For 11 point defects in crystals that contain molybdenum, the table gives the substitution energy and maximum atomic spin moment as calculated in Quantum ESPRESSO at the PBEsol level.

```
crystal,crystal structure,defect,substitution energy (eV),max. spin moment of an atom (μB)
MnMoO4,P2/c,"Ga-doped, cell of 24 atoms",-0.09,3.65
NbMoN2,P-3m1,"Mn-doped, cell of 32 atoms",-0.46,3.37
MoN,P6_3/mmc,"Fe-doped, cell of 32 atoms",1.21,2.88
Zr3Ta3Mo2Si4,Amm2,"Mn-doped, cell of 24 atoms",0.85,2.68
WMoO6,P4mm,"N-doped, cell of 32 atoms",4.76,0.37
CoMoSi,half-Heusler,"Nb-doped, cell of 24 atoms",-1.28,0.36
Co3Mo,P6_3/mmc,"W-doped, cell of 24 atoms",-0.13,0.35
Mg3MoN4,Pmn2_1,"Ag-doped, cell of 32 atoms",4.61,0.22
MoS2,–,"P-doped, sheet, cell of 36 atoms",2.09,0.18
MgMoO4,P2/c,"Ta-doped, cell of 24 atoms",-0.65,0.14
MoO3,ReO3 type,"V-doped, cell of 32 atoms",0.96,0.01
```

Sorting the rows by maximum atomic spin moment leaves the substitution energy without any recognisable pattern. Only neutral defects are considered. Their energies assume that atoms are exchanged with the pure elements.